The 16 point defects in crystals that contain platinum in the following table are characterised by their density of states near the Fermi level and defect formation energy, each value being the result of a calculation with PBE in the unnamed plane-wave code.

| crystal | crystal structure | defect | DOS within 0.4 eV of the Fermi level (states/eV per atom) | defect formation energy (eV) |
|---|---|---|---|---|
| Sr4Au3PtAs4 | P6_3/mmc | H interstitial, cell of 25 atoms | 0.217 | 0.51 |
| Pt8Si5Ge3 | Pm | N interstitial, cell of 33 atoms | 0.272 | 2.09 |
| Ni5Pt3Si8 | Cm | Si-on-Ni antisite (site 2 of 4), cell of 32 atoms | 0.305 | 2.47 |
| Co2PtSi6 | Immm | Co vacancy, cell of 35 atoms | 0.254 | 2.81 |
| PtRu2 | Immm | Ru vacancy, cell of 26 atoms | 1.095 | 2.42 |
| Pd2Pt2Si3Ge | Pm | Si interstitial, cell of 33 atoms | 0.289 | 2.91 |
| FePt3 | P4/mmm | Pt vacancy (site 2 of 2), cell of 31 atoms | 0.973 | 1.58 |
| CoPt3Si4 | Pm | Pt vacancy (site 2 of 3), cell of 31 atoms | 0.255 | 2.12 |
| Li2Ga4PtRh | R-3m | Rh-on-Li antisite, cell of 32 atoms | 0.328 | −0.10 |
| PtSb2 | Pa-3 | N interstitial, cell of 25 atoms | 0.279 | 3.46 |
| NiPt3Si3Ge | Pm | Si-on-Ge antisite, cell of 32 atoms | 0.296 | −0.48 |
| NiPtSi | P3m1 | Ni vacancy (13-fold site), cell of 23 atoms | 0.366 | 0.89 |
| FeCoNiPt | P4/mmm | Pt-on-Fe antisite, cell of 32 atoms | 0.889 | 0.41 |
| Ni3PtSi4 | Pmc2_1 | Pt interstitial, cell of 33 atoms | 0.293 | 0.61 |
| Pt3Te4 | R-3m | Pt vacancy (next to 3 Pt and 3 Te), cell of 27 atoms | 0.413 | 1.09 |
| GaPt | P2_13 | Ga-on-Pt antisite, cell of 32 atoms | 0.207 | 0.29 |

The highest density of states near the Fermi level in the table belongs to the Ru vacancy in PtRu2 and the lowest to the Ga-on-Pt antisite in GaPt, the two values being 1.095 states/eV per atom and 0.207 states/eV per atom. No clear connection between the density of states near the Fermi level and the defect formation energy can be made out in this table. The Si interstitial in Pd2Pt2Si3Ge, with a density of states near the Fermi level of 0.289 states/eV per atom, and the Pt interstitial in Ni3PtSi4, with 0.293 states/eV per atom, are hardly to be told apart by this measure, but their defect formation energies, 2.91 eV and 0.61 eV, are clearly different.

Throughout, the defects carry no charge, and their energies are referred to the pure elements as the source and sink of atoms.